Crystals of three elements: bulk modulus and volume per atom

The table below lists the bulk modulus and volume per atom of 9 crystals of three elements, all calculated with PBE in CP2K 2026.2.

```
crystal   structure  bulk modulus (GPa)  volume per atom (Å³)
ZrHfO4        I-4m2              181.30                14.221
AlCuRh         Pmmm              125.20                16.407
LaLuO3     P6_3/mmc              130.80                16.495
TaNbMo2     Heusler              224.93                16.918
Ga3AlAs4      Pm-3m               74.80                19.491
LiInS2         P3m1               32.20                23.687
In2AsP        P-4m2               53.47                28.261
Sn2TeSe        R-3m               43.69                30.621
Sn2TeSe      P4/mmm               44.33                30.824
```

The highest bulk modulus belongs to TaNbMo2 (224.93 GPa), the lowest to LiInS2 (32.20 GPa). On the whole, bulk modulus goes down as volume per atom goes up: where the volume per atom is larger, the bulk modulus tends to be lower. Compare TaNbMo2 and AlCuRh: TaNbMo2 has a volume per atom of 16.918 Å³ and AlCuRh one of 16.407 Å³, so TaNbMo2 has the larger volume per atom. Its bulk modulus is higher, though: 224.93 GPa for TaNbMo2, 125.20 GPa for AlCuRh.